Below are calculated values of Young's modulus, density and bulk modulus for 8 crystals of four elements. All calculations used PBE in the unnamed code.

| crystal | structure | Young's modulus (GPa) | density (g/cm³) | bulk modulus (GPa) |
|---|---|---|---|---|
| Y2ScAlN4 | R-3m | 259.4 | 5.1 | 180 |
| Al8Fe4Co3Ni | Pm-3m | 296.6 | 6.0 | 178 |
| SrCaNb2O6 | P4/mmm | 194.1 | 5.1 | 176 |
| Ba3ZrRu2O9 | P-3m1 | 229.4 | 6.9 | 160 |
| ScAlIn4N6 | Cm | 149.9 | 5.8 | 133 |
| GaInAsP | R3m | 87.2 | 4.8 | 59 |
| AlGa2SbAs2 | Pm | 87.0 | 4.7 | 55 |
| CsKPdBr4 | Pmmm | 12.0 | 3.5 | 9 |

The density is highest for Ba3ZrRu2O9, at 6.9 g/cm³, and lowest for CsKPdBr4, at 3.5 g/cm³. The density and the Young's modulus tend to rise together. Where the density is higher, the Young's modulus is mostly higher. One exception is ScAlIn4N6 against Y2ScAlN4: ScAlIn4N6 has the higher density (5.8 g/cm³ against 5.1 g/cm³), yet its Young's modulus is lower (149.9 GPa against 259.4 GPa).